We calculated the surface energy and mean nearest-neighbour distance of 10 films with (010) faces with MACE-MPA-0, using MACE, and collected the results in the table below.

\begin{tabular}{lrrrr}
\hline
crystal & crystal structure & film & surface energy (J/m²) & mean nearest-neighbour distance (Å) \\
\hline
SiGeO4(010) & Cmmm & 6.1 Å & 0.81 & 1.800 \\
Ta2O5(010) & Cmmm & 6.6 Å & 0.70 & 1.937 \\
TiTa2NbO8(010) & Imm2 & 3.4 Å & 1.10 & 1.957 \\
PtOsO4(010) & Cmmm & 9.7 Å & 0.75 & 1.978 \\
MgSnO2(010) & P2\_1/m & 3.6 Å & 0.66 & 2.024 \\
ZrO2(010) & P2\_1/c & 7.8 Å & 2.15 & 2.045 \\
ScAlInN3(010) & Imm2 & 4.5 Å & 0.81 & 2.111 \\
WMoSi2Ge2(010) & Amm2 & 4.6 Å & 1.53 & 2.565 \\
TiNbMo2(010) & Imm2 & 8.8 Å & 2.42 & 2.683 \\
Ta2Mo3(010) & Fmmm & 6.9 Å & 2.65 & 2.734 \\
\hline
\end{tabular}

The calculations placed Ta2Mo3(010) at the top of the range in surface energy, with 2.65 J/m², and MgSnO2(010) at the bottom, with 0.66 J/m². Crystals with a larger mean nearest-neighbour distance mostly showed a higher surface energy as well. The comparison of MgSnO2(010) with SiGeO4(010) ran counter to this: a mean nearest-neighbour distance of 2.024 Å against 1.800 Å came with a surface energy of 0.66 J/m² against 0.81 J/m², so the surface energy of MgSnO2(010) was lower.